The values in the following table are the minimum optical phonon frequency, maximum zone-centre phonon frequency without LO shift, band gap and formation energy of 15 crystals that contain bromine. I obtained them from PBEsol calculations carried out in Quantum ESPRESSO.

```
crystal      structure  min. optical phonon at Γ (cm⁻¹)  max. phonon at Γ, no LO shift (cm⁻¹)  band gap (eV)  formation energy (eV/atom)
CaH12Br2O6        P321                            63.07                                3584.4           4.15                      -1.280
Li6Br3N          Fm-3m                          -162.88                                 640.7           2.20                      -1.142
ScV2BrN2         P-6m2                            63.15                                 532.4           0.00                      -1.096
KBrF4           I4/mcm                            63.90                                 511.2           3.19                      -1.741
CaMgAsBr          Pmm2                            62.24                                 337.2           1.00                      -1.051
Na5BrCl4          R-3m                            49.53                                 242.1           4.14                      -1.819
Cu3BrCl2        I4/mmm                           -50.59                                 210.8           0.27                      -0.224
Au3BrCl2        I4/mmm                            25.67                                 192.1           0.00                       0.178
Cs2Cd2I3Br3       R-3m                           -27.60                                 150.9           0.00                      -1.241
CsGeI2Br          Pmmm                           -66.44                                 138.9           1.38                      -1.066
CaBr2         fluorite                           120.75                                 127.6           3.69                      -2.144
In2BrCl           R-3m                            40.19                                 120.6           0.87                      -0.723
SrBr2         fluorite                           107.29                                 113.3           4.13                      -2.302
Cs2BrCl           R-3m                            46.34                                 112.6           4.51                      -1.970
RbBr          P6_3/mmc                            31.40                                  92.6           4.11                      -1.819
```

Of the crystals listed, Au3BrCl2 has the highest formation energy, 0.178 eV/atom, and SrBr2 the lowest, -2.302 eV/atom. A higher formation energy mostly goes with a smaller band gap in this table. CaH12Br2O6 has a higher formation energy than CaBr2 (-1.280 eV/atom against -2.144 eV/atom), yet its band gap is larger: 4.15 eV against 3.69 eV.

Band gaps calculated with PBEsol are usually smaller than measured ones. Imaginary frequencies are written here with a minus sign. When the table contains one, the structure is not stable in the form shown.